**Computed Fermi velocity and density, crystals of space group I4/mmm**

Calculated values of Fermi velocity and density follow for 12 crystals of space group I4/mmm. Method: LDA. Program: ABINIT.

| crystal | mean Fermi velocity (×10⁵ m/s) | density (g/cm³) |
|---|---|---|
| WGe2 | 4.7 | 12.48 |
| Pt2Si | 10.7 | 15.45 |
| Ni2Si | 6.8 | 6.88 |
| BePd2 | 8.2 | 10.40 |
| InAu2 | 11.1 | 15.52 |
| AlAu2 | 11.6 | 14.82 |
| ZrPd2 | 4.2 | 10.32 |
| WP2 | 7.0 | 10.30 |
| Au2Sn | 11.4 | 15.04 |
| ZrH2 | 4.6 | 5.88 |
| TiSi2 | 4.3 | 4.23 |
| HfPd2 | 4.4 | 13.66 |

InAu2 has the highest density in the table, at 15.52 g/cm³, and TiSi2 the lowest, at 4.23 g/cm³. A higher density tends to go with a higher Fermi velocity, though not in every case.

HfPd2 goes against this. Its density is higher than that of WP2 (13.66 g/cm³ against 10.30 g/cm³), yet its Fermi velocity is lower (4.4 ×10⁵ m/s against 7.0 ×10⁵ m/s). A further exception is ZrPd2 against ZrH2. Its density is higher, 10.32 g/cm³ to 5.88 g/cm³, but its Fermi velocity, 4.2 ×10⁵ m/s, is lower than the 4.6 ×10⁵ m/s of ZrH2.